Mean nearest-neighbour distance, band gap and electron affinity of films that contain lithium

Calculations with PBE in Quantum ESPRESSO gave the mean nearest-neighbour distance, band gap and electron affinity of the 6 films that contain lithium listed here.

```
crystal           crystal structure    film  mean nearest-neighbour distance (Å)  band gap (eV)  electron affinity (eV)
Na3Li3Sb2(11-20)               P3m1   5.1 Å                                 2.83           0.43                    2.03
Li6TeO6(10-11)                  R-3  10.0 Å                                 1.92           2.72                    2.27
Li2WGeO6(11-20)                 R-3  10.1 Å                                 1.85           2.17                    4.39
LiAlO2(001)                P4_12_12   6.3 Å                                 1.75           3.82                    2.49
LiGeBO4(100)                    I-4   9.1 Å                                 1.58           3.31                    3.85
Li2CN2(100)                  I4/mmm   7.4 Å                                 1.55           3.56                    1.38
```

The table showed a tendency for crystals of larger band gap to have a smaller mean nearest-neighbour distance. An exception was Li6TeO6(10-11): its band gap of 2.72 eV was larger than the 2.17 eV of Li2WGeO6(11-20), yet its mean nearest-neighbour distance, 1.92 Å, was larger than that of Li2WGeO6(11-20), 1.85 Å. LiAlO2(001) showed the largest band gap in the table (3.82 eV), while the smallest band gap, 0.43 eV, was found for Na3Li3Sb2(11-20).